## Crystals that contain potassium: formation energy, mean nearest-neighbour distance, density and band gap

This table summarises the formation energy, mean nearest-neighbour distance, density and band gap of 12 crystals that contain potassium. The values are not measured but were calculated with r2SCAN in GPAW 26.7.0.

```
crystal	structure	formation energy (eV/atom)	mean nearest-neighbour distance (Å)	density (g/cm³)	band gap (eV)
KZnBi	P4/nmm	-0.35	3.09	5.7	0.0
KAuTe	P6_3/mmc	-0.78	3.03	6.4	0.0
K2AuSbCl6	Fm-3m	-1.28	2.86	3.4	0.4
KMgBiH6	P3m1	0.09	1.91	3.2	2.8
K3P	P6_3/mmc	-0.35	3.29	1.8	0.6
KS	P6_3/mmc	-0.34	3.14	1.5	0.0
K2PtI6	Fm-3m	-1.04	2.98	4.8	0.5
K2SnCl6	Fm-3m	-1.72	2.68	2.7	3.0
KMg2Ga	F-43m	0.20	3.23	2.5	0.0
K4CdAs2	R-3m	-0.56	2.99	2.6	1.0
K2TiCl6	Fm-3m	-2.08	2.59	2.4	2.4
K2PtBr4	P4/mmm	-1.41	2.72	4.2	1.7
```

The band gap and the mean nearest-neighbour distance move in opposite directions in most cases, though not in every pair of crystals. K3P departs from this trend. Its band gap is larger than that of KAuTe (0.6 eV against 0.0 eV), yet its mean nearest-neighbour distance is larger (3.29 Å against 3.03 Å). Of the crystals in the table, 3 contain chlorine. Their mean band gap is 1.9 eV, while that of the remaining crystals is 0.7 eV.